### Density of states near the Fermi level and maximum atomic spin moment computed for crystals that contain nickel

Calculated values of density of states near the Fermi level and maximum atomic spin moment for 17 crystals that contain nickel follow. Method: WC, program: FLEUR MaX-R8.1. The crystal structures had been relaxed with PBE before these calculations.

| crystal | structure | DOS within 0.2 eV of the Fermi level (states/eV per atom) | max. spin moment of an atom (μB) |
|---|---|---|---|
| GdGa2Ni | Cmmm | 0.59 | 6.96 |
| Mn2NiAuBi2 | R3m | 0.25 | 4.04 |
| MnCoNi3Pt3 | P-4m2 | 1.07 | 3.65 |
| MnNiPdPt | Pmmm | 0.94 | 3.60 |
| Mn2FeNi | P4/mmm | 0.98 | 3.39 |
| Mn3Co2Ni | P4/mmm | 0.82 | 3.19 |
| Fe3Ni2Pt | C2/m | 0.62 | 2.75 |
| FeNi2Pt | R-3m | 1.06 | 2.74 |
| CoNiO2 | R-3m | 0.67 | 2.36 |
| NiCuF4 | Cmmm | 0.71 | 1.74 |
| Fe3NiB4 | Pm | 0.58 | 1.00 |
| Ti2Ta2Co5Ni | P4/mmm | 1.08 | 0.97 |
| Ni2PdPt | Pmmm | 1.54 | 0.78 |
| Ni7Pd | Fm-3m | 1.68 | 0.74 |
| Ni5Pt | Cmmm | 1.65 | 0.71 |
| Ni4N | Pm-3m | 1.59 | 0.67 |
| NiRu | P3m1 | 1.56 | 0.00 |

Where the maximum atomic spin moment is larger, the density of states near the Fermi level is usually lower. MnCoNi3Pt3 and Fe3NiB4 go against this: MnCoNi3Pt3 has the larger maximum atomic spin moment (3.65 μB against 1.00 μB), yet its density of states near the Fermi level is higher, 1.07 states/eV per atom against 0.58 states/eV per atom. Another case is Mn2FeNi against CoNiO2. The maximum atomic spin moment is 3.39 μB for Mn2FeNi and 2.36 μB for CoNiO2, so Mn2FeNi has the larger maximum atomic spin moment. Its density of states near the Fermi level, however, is higher, at 0.98 states/eV per atom compared with 0.67 states/eV per atom for CoNiO2. Ni7Pd has the highest density of states near the Fermi level in the table, 1.68 states/eV per atom, and Mn2NiAuBi2 the lowest, 0.25 states/eV per atom. The calculations leave open whether all of these crystals can be made. A few exist only on paper.